Point defects in crystals that contain zinc: maximum atomic spin moment and maximum gap near the Fermi level

For 11 point defects in crystals that contain zinc, the maximum atomic spin moment and maximum gap near the Fermi level were calculated with PBEsol in VASP, and the results are collected in the table.

| crystal | crystal structure | defect | max. spin moment of an atom (μB) | max. gap near the Fermi level (eV) |
|---|---|---|---|---|
| ZnAg2O4 | I4_1/amd | Zn vacancy, cell of 27 atoms | 0.255 | 0.358 |
| ZnSe2 | Pa-3 | Br-doped, cell of 24 atoms | 0.366 | 0.428 |
| Mg5ZnO6 | Amm2 | Au-doped, cell of 48 atoms | 0.424 | 0.763 |
| MgZnO2 | P-6m2 | 6.25% N | 0.274 | 0.801 |
| CaZnO2 | P3m1 | Cu-doped, cell of 48 atoms | 0.564 | 0.836 |
| MgZn2Te3 | P3m1 | Zn vacancy (site 4 of 4), cell of 35 atoms | 0.009 | 1.001 |
| MgZn3O4 | I-42m | Zn vacancy (site 2 of 2), cell of 31 atoms | 0.320 | 1.280 |
| ZnS | zinc blende | Zn-on-S antisite, cell of 32 atoms | 0.255 | 1.739 |
| Zn2Al3InO8 | Cm | Al vacancy (site 3 of 3), cell of 27 atoms | 0.447 | 1.990 |
| Na2ZnBr4 | Pnma | Br vacancy (site 1 of 3), cell of 27 atoms | 0.264 | 2.255 |
| ZnBe3O4 | I-42m | Zn vacancy, +0.5% biaxial strain in the (001) plane, cell of 39 atoms | 0.295 | 4.187 |

The maximum gap near the Fermi level ranges from 0.358 eV for the Zn vacancy in ZnAg2O4 to 4.187 eV for the Zn vacancy in ZnBe3O4. No consistent pattern links the maximum gap near the Fermi level to the maximum atomic spin moment in these data.